**Density and volume per atom for a set of crystals that contain phosphorus**

This file holds density and volume per atom for 14 crystals that contain phosphorus. The values come from GFN1-xTB calculations run in tblite. Unlike the other values, the mean atomic mass does not come from the calculations. It is fixed by the formula.

```
crystal            density (g/cm³)  volume per atom (Å³)  mean atomic mass (u)
In4SbAsP2 (Pmm2)             5.212                 28.59                  89.7
Ga3InP4 (Pm-3m)              4.958                 18.75                  56.0
In4SbP3 (Amm2)               4.957                 28.22                  84.2
Ga8As7P (Pm)                 4.843                 23.85                  69.6
Ga5InAs3P3 (Pm)              4.611                 23.44                  65.1
Ga3PO7 (R3m)                 4.490                 11.84                  32.0
AlIn2AsP2 (I-4m2)            4.395                 24.78                  65.6
Al3Ga3As5P (Cm)              4.265                 22.57                  58.0
B4SbP3 (I-42m)               4.127                 12.97                  32.2
AlGaIn3P5 (R3m)              4.060                 24.38                  59.6
AlGaAsP (Fmm2)               3.785                 22.22                  50.7
Al6SbAsP4 (C222)             3.043                 21.94                  40.2
Al7As2P3N2 (Cm)              2.962                 18.40                  32.8
Al3AsP2 (P3m1)               2.810                 21.45                  36.3
```

The largest volume per atom belongs to In4SbAsP2 (28.59 Å³). The smallest volume per atom belongs to Ga3PO7 (11.84 Å³). The table shows a trend. Where the volume per atom is larger, the mean atomic mass is mostly higher. Al6SbAsP4 is an exception. Its volume per atom is larger than that of Ga3InP4 (21.94 Å³ against 18.75 Å³). Yet its mean atomic mass is lower: 40.2 u against 56.0 u. 6 crystals in the table contain indium. Their mean volume per atom is 24.69 Å³, against 19.41 Å³ for the rest.